Listed here are 11 crystals that contain scandium with their band gaps, as calculated with optB86b-vdW in VASP 6.6.1. The structures used here had been relaxed beforehand with PBE, not with the method of the calculations themselves. Unlike the other columns, the mean atomic mass comes from the formula and not from any calculation.

| crystal | structure | mean atomic mass (u) | band gap (eV) |
|---|---|---|---|
| YScAl2O6 | P2_1/c | 28.4 | 3.338 |
| ScAl2InO6 | P2_1/c | 31.0 | 1.948 |
| Sc4GaN5 | R-3m | 32.0 | 0.385 |
| Sc6InN7 | R-3m | 34.5 | 0.285 |
| ScGaN2 | P4/mmm | 35.7 | 0.000 |
| KScNb2O6 | P4/mmm | 36.6 | 0.000 |
| LuScAl2O6 | P2_1/c | 37.0 | 3.105 |
| Sc2AlGa | Cmmm | 46.7 | 0.000 |
| NaScHf2O6 | I-42m | 52.1 | 3.111 |
| Sr2ScBiO6 | Imm2 | 52.5 | 1.939 |
| ScInTeS2 | Imm2 | 70.3 | 1.589 |

A near match in band gap (1.948 eV for ScAl2InO6, 1.939 eV for Sr2ScBiO6) does not bring a match in mean atomic mass, which is 31.0 u and 52.5 u respectively. Between band gap and mean atomic mass there is no evident link in these data. A mean band gap of 2.240 eV for the 6 crystals that contain oxygen stands against a mean of 0.452 eV for all others.